Listed are 9 crystals that contain hafnium together with their effective hole mass, effective electron mass, formation energy and band gap. The numbers come from calculations with rVV10, run in VASP.

```
crystal      structure  hole mass (mₑ)  electron mass (mₑ)  formation energy (eV/atom)  band gap (eV)
HfTiN2F2         P-4m2           1.130                 3.1                      −2.244            2.1
HfTi2Ge3O9        P4mm           0.734                 0.4                      −2.442            1.5
HfSnN2F2         P-4m2           1.633                 0.3                      −1.729            1.4
ThCa2HfBr12       Pmm2           1.010                 1.2                      −1.946            1.1
HfS2         CdI2 type           0.704                 0.6                      −1.705            1.0
Hf3SeS5             R3           0.681                 0.6                      −1.633            0.9
MgHfGe2O5         P3m1           4.410                 0.7                      −2.156            0.8
HfPtPbO4          I4mm           0.528                 0.3                      −1.624            0.6
HfGeN2            R-3m           0.256                 0.6                      −0.716            0.4
```

Looking down the table, you will see that a lower formation energy mostly comes with a larger band gap, although not in every case. Compare HfSnN2F2 with MgHfGe2O5. The band gap is 1.4 eV for HfSnN2F2 and 0.8 eV for MgHfGe2O5, so HfSnN2F2 has the larger band gap. Even so, its formation energy is higher: −1.729 eV/atom against −2.156 eV/atom. Of all entries, HfTiN2F2 has the largest band gap (2.1 eV) and HfGeN2 has the smallest band gap (0.4 eV). These results do not show that every listed crystal can be made. Several may exist only on paper.